The table below lists the minimum optical phonon frequency, shear modulus, maximum zone-centre phonon frequency without LO shift and mean nearest-neighbour distance of 14 crystals of space group P-6m2, calculated with EAM in LAMMPS.

| crystal | min. optical phonon at Γ (cm⁻¹) | shear modulus (GPa) | max. phonon at Γ, no LO shift (cm⁻¹) | mean nearest-neighbour distance (Å) |
|---|---|---|---|---|
| CoNiPd | -52.3 | 47.93 | 275.58 | 2.441 |
| FePt9 | 21.3 | 60.55 | 250.63 | 2.676 |
| FePd9 | 25.4 | 50.38 | 231.35 | 2.704 |
| Al7Ag | 32.6 | 25.80 | 272.58 | 2.835 |
| FeNi9 | 36.8 | 67.22 | 305.47 | 2.488 |
| Fe2Pd | 45.4 | 43.15 | 250.66 | 2.596 |
| CoNiPd2 | 61.0 | 49.94 | 254.95 | 2.647 |
| CoNi2Pd | 69.1 | 53.67 | 292.99 | 2.516 |
| Co3Pd | 77.5 | 56.90 | 301.04 | 2.517 |
| AlCo2Ag | 79.3 | 45.97 | 299.41 | 2.692 |
| FeCo2Ni | 84.6 | 56.66 | 307.95 | 2.505 |
| Co3Cu | 88.4 | 64.03 | 310.21 | 2.504 |
| Co6NiAg | 99.0 | 54.63 | 293.53 | 2.525 |
| Co6NiPt | 102.2 | 65.74 | 311.46 | 2.501 |

The highest maximum zone-centre phonon frequency without LO shift in the table belongs to Co6NiPt, at 311.46 cm⁻¹. The lowest belongs to FePd9, at 231.35 cm⁻¹. In most cases, a crystal with a higher maximum zone-centre phonon frequency without LO shift also has a higher minimum optical phonon frequency.

The tendency does not hold for CoNiPd and Fe2Pd. Although the maximum zone-centre phonon frequency without LO shift of CoNiPd is higher (275.58 cm⁻¹, compared with 250.66 cm⁻¹), its minimum optical phonon frequency of -52.3 cm⁻¹ is lower than the 45.4 cm⁻¹ of Fe2Pd. CoNiPd and Al7Ag have nearly the same maximum zone-centre phonon frequency without LO shift (275.58 cm⁻¹ and 272.58 cm⁻¹) but clearly different values of the minimum optical phonon frequency (-52.3 cm⁻¹ and 32.6 cm⁻¹). Negative values in the phonon table denote imaginary frequencies. Their presence indicates that the structure is not stable in this form.